### The surface energy, ionisation energy and minimum direct gap of films that contain tantalum

In this table you will find 11 films that contain tantalum. I computed their surface energy, ionisation energy and minimum direct gap with PBE, running the unnamed code.

| crystal | crystal structure | film | surface energy (J/m²) | ionisation energy (eV) | minimum direct gap (eV) |
|---|---|---|---|---|---|
| Sc2TaNbO8(010) | Cmmm | 6.9 Å | 0.30 | 7.0 | 3.2 |
| TaVO5(100) | Pmn2_1 | 7.5 Å | 0.37 | 6.8 | 2.0 |
| TaNbO5(010) | P2_1/m | 3.9 Å | 0.52 | 6.8 | 2.9 |
| YTaPb2O6(010) | Amm2 | 12.4 Å | 0.55 | 5.7 | 2.9 |
| YTaO4(010) | P2/c | 11.1 Å | 0.58 | 7.5 | 4.3 |
| Ta2O5(100) | Cmmm | 5.8 Å | 0.63 | 6.1 | 2.8 |
| Li2TaSbO6(11-20) | R-3 | 5.2 Å | 0.89 | 6.6 | 2.6 |
| ScTaO4(010) | C2/c | 16.2 Å | 0.93 | 6.6 | 3.7 |
| TaInO4(001) | P2/c | 7.8 Å | 1.27 | 6.6 | 2.5 |
| TaAlN2O(010) | Cc | 9.2 Å | 1.54 | 5.1 | 1.4 |
| TaNO(010) | P2_1/c | 5.1 Å | 2.88 | 3.3 | 0.7 |

On the whole, crystals with a higher surface energy have a lower ionisation energy, though the rule is not strict. Compare Li2TaSbO6(11-20) and YTaPb2O6(010). The surface energy is 0.89 J/m² for Li2TaSbO6(11-20) and 0.55 J/m² for YTaPb2O6(010), the ionisation energy 6.6 eV and 5.7 eV. Here the crystal with the higher surface energy has the higher ionisation energy, contrary to the trend. The surface energy ranges from 0.30 J/m² for Sc2TaNbO8(010) up to 2.88 J/m² for TaNO(010).